Computed work function, density of states near the Fermi level and surface energy for selected films with (11-20) faces

In the table, 13 films with (11-20) faces appear with their work function, density of states near the Fermi level and surface energy. Each value was calculated with PBEsol in CP2K.

```
crystal          crystal structure    film  work function (eV)  DOS within 0.2 eV of the Fermi level (states/eV per atom)  surface energy (J/m²)
Ba2Ag2CS(11-20)              P-6m2   8.5 Å                3.15                                                      0.534                    0.6
AlWN2(11-20)                  P3m1   8.9 Å                3.70                                                      0.283                    1.5
Al3NiCu(11-20)                P3m1   6.1 Å                4.72                                                      0.356                    1.6
HfMoN2(11-20)                P-6m2   8.9 Å                3.94                                                      0.602                    1.7
CoPdO2(11-20)                 R-3m   5.6 Å                4.67                                                      0.720                    1.8
TiN(11-20)                 WC type  10.1 Å                3.58                                                      0.693                    2.6
Ta2GaC(11-20)             P6_3/mmc   7.7 Å                4.00                                                      0.606                    3.0
HfTiN2(11-20)                P-6m2   9.1 Å                3.83                                                      0.584                    3.0
HfWC(11-20)                   P3m1   4.6 Å                3.56                                                      0.567                    3.2
ScNbC2(11-20)                 R-3m   7.9 Å                3.90                                                      0.386                    3.3
ZrHfCN(11-20)                  R3m   8.1 Å                3.31                                                      0.249                    3.4
TaNb2N3(11-20)               P-6m2   8.8 Å                4.38                                                      0.533                    3.4
VReB4(11-20)                 P-6m2   5.7 Å                4.52                                                      0.556                    3.7
```

Reading down the column, we found the largest work function for Al3NiCu(11-20) (4.72 eV) and the smallest work function for Ba2Ag2CS(11-20) (3.15 eV). In this table, the work function and the density of states near the Fermi level showed no clear relation to each other.